Below are minimum direct gaps for 20 crystals that contain oxygen. These are calculated values, obtained with PBEsol in CP2K 2026.2. The crystal structures were relaxed beforehand with r2SCAN. Unlike the other columns, the mean atomic mass follows directly from the formula.

```
crystal     structure  mean atomic mass (u)  minimum direct gap (eV)
HfO2           P2_1/c                  70.2                    4.095
HfCdO3            R-3                  67.8                    3.125
CaSn2PbO6      P4/mmm                  58.1                    2.357
Sr2ZrHfO6       Fm-3m                  54.1                    3.423
ZrHfGeO6         P3m1                  48.7                    2.261
Zr3HfO8          Pmmm                  48.3                    3.402
SrLi2Ta2O7     I4/mmm                  47.9                    2.678
Ba3BPO7        P6_3mc                  47.1                    3.409
ZrHfTiO6         P3m1                  46.0                    2.038
ZrGeO4         P2_1/c                  38.0                    2.449
AlInO3            R3m                  38.0                    2.358
Ga2O3           P-3m1                  37.5                    2.221
Al2Ga2SnO8       C2/m                  33.9                    2.864
ZrSiGe2O8        Cmmm                  32.7                    2.025
KYTi2O6          Amm2                  32.0                    2.661
SrCaTi2O6       I-42m                  31.9                    2.164
Si2GeSnO8          Pm                  31.3                    2.332
SiGe3O8           R-3                  31.2                    1.737
TiSiGe2O8        Cmmm                  29.1                    1.690
ScAlCO           R-3m                  25.0                    1.217
```

- The mean atomic mass and the minimum direct gap tend to increase together in this table.
- Compare ZrHfGeO6 with Al2Ga2SnO8. The mean atomic mass is 48.7 u for ZrHfGeO6 and 33.9 u for Al2Ga2SnO8. The minimum direct gap is 2.261 eV for ZrHfGeO6 and 2.864 eV for Al2Ga2SnO8, so ZrHfGeO6 has the smaller minimum direct gap despite its higher mean atomic mass.
- ZrHfTiO6 is another exception. It has the higher mean atomic mass (46.0 u against 32.0 u for KYTi2O6), but its minimum direct gap is smaller: 2.038 eV against 2.661 eV.